Below are 8 crystals of space group P4/nmm with their density, maximum zone-centre phonon frequency without LO shift and minimum optical phonon frequency. All values were calculated with PET-OMat-S using UPET.

| crystal | density (g/cm³) | max. phonon at Γ, no LO shift (cm⁻¹) | min. optical phonon at Γ (cm⁻¹) |
|---|---|---|---|
| NaAuSe | 7.51 | 158 | −78 |
| BeInP | 4.49 | 520 | −29 |
| NaCuSe | 4.78 | 176 | 33 |
| TiBrCl | 3.97 | 221 | 34 |
| PbClF | 6.86 | 282 | 36 |
| SrTiBePb2 | 7.46 | 379 | 44 |
| NaAgSe | 5.19 | 157 | 50 |
| ZrNiGe2 | 7.50 | 257 | 91 |

Knowing the density of a crystal here doesn't tell you much about its maximum zone-centre phonon frequency without LO shift. Where you see a negative value in the phonon table, read it as an imaginary frequency. Any such mode tells us this form of the structure is not stable.